For 11 oxygen vacancies in crystals that contain oxygen, the maximum shift of a host atom, defect formation energy, gap between filled and empty levels and outward shift of the neighbours given below were calculated with PBEsol using VASP.

```
crystal     crystal structure                                                    defect  max. shift of a host atom (Å)  defect formation energy (eV)  gap between filled and empty levels (eV)  mean outward shift of neighbours (Å)
ZrTiO4                 Pmc2_1       O vacancy (next to 2 Ti and 1 Zr), cell of 23 atoms                           0.20                           5.6                                      0.06                                 0.038
Ta3NbO10                   P1                O vacancy (site 8 of 10), cell of 27 atoms                           0.12                           6.2                                      0.46                                 0.013
Mg3Zn2CdO6                 Cm                 O vacancy (site 1 of 6), cell of 23 atoms                           0.23                           4.9                                      1.01                                −0.042
TiSi3O8                  Cmmm                 O vacancy (site 2 of 3), cell of 23 atoms                           0.28                           5.9                                      0.76                                −0.062
Mg6ZnCdO8              P4/mmm       O vacancy (next to 2 Cd and 4 Mg), cell of 31 atoms                           0.61                           3.9                                      2.05                                −0.075
TiO2                    Fd-3m                               O vacancy, cell of 23 atoms                           0.15                           1.7                                      0.56                                −0.116
MgAlGaO4                  R3m       O vacancy (next to 1 Ga and 3 Mg), cell of 27 atoms                           0.70                           5.6                                      2.71                                −0.145
Si3SnO8                  Cmmm  O vacancy (next to 1 O, 2 Si and 1 Sn), cell of 23 atoms                           0.78                           3.9                                      2.89                                −0.213
Ca3P2O8                  R-3m                 O vacancy (2-fold site), cell of 51 atoms                           0.23                           4.8                                      4.18                                −0.232
Na2Zn2O3               P2_1/c                 O vacancy (3-fold site), cell of 27 atoms                           0.35                           3.7                                      1.61                                −0.285
CuScO2                   R-3m                               O vacancy, cell of 27 atoms                           0.32                           5.4                                      1.55                                −0.319
```

The largest gap between filled and empty levels belongs to the O vacancy in Ca3P2O8, at 4.18 eV. The smallest belongs to the O vacancy in ZrTiO4, at 0.06 eV. Crystals with a larger maximum shift of a host atom mostly have a larger gap between filled and empty levels as well. The tendency does not hold for the O vacancy in Na2Zn2O3 and the O vacancy in Ca3P2O8. Although the O vacancy in Na2Zn2O3 has the larger maximum shift of a host atom, 0.35 Å compared with 0.23 Å, its gap between filled and empty levels of 1.61 eV is smaller than the 4.18 eV of the O vacancy in Ca3P2O8. Each defect energy is for a neutral defect, with the pure elements as the source and sink of atoms.